The densities of states near the Fermi level of crystals of space group Pmmm

For 10 crystals of space group Pmmm, we calculated the densities of states near the Fermi level with RPBE, using VASP. The results are collected in the table below. Structural relaxation was carried out separately, with PBEsol, ahead of these calculations. The mean atomic mass in the table is not a calculated quantity. It follows directly from the chemical formula.

| crystal | mean atomic mass (u) | DOS within 0.2 eV of the Fermi level (states/eV per atom) |
|---|---|---|
| ScVAl2 | 37 | 0.819 |
| FeCoNiPt | 92 | 0.671 |
| Hf2TiVSi4 | 71 | 0.557 |
| MnCu3 | 61 | 0.544 |
| ZnCu3 | 64 | 0.304 |
| GaCu3 | 65 | 0.298 |
| CdCu3 | 76 | 0.297 |
| Zn4Ag2AuPt | 109 | 0.287 |
| Zn4AuPd2Pt | 108 | 0.267 |
| Zn4Cu2AuPt | 98 | 0.266 |

The density of states near the Fermi level is highest for ScVAl2 (0.819 states/eV per atom) and lowest for Zn4Cu2AuPt (0.266 states/eV per atom). As a rule, though not a strict one, the mean atomic mass decreases as the density of states near the Fermi level increases. The trend does not hold for FeCoNiPt and ZnCu3. Although the density of states near the Fermi level of FeCoNiPt is higher (0.671 states/eV per atom versus 0.304 states/eV per atom), its mean atomic mass (92 u) is higher than that of ZnCu3 (64 u).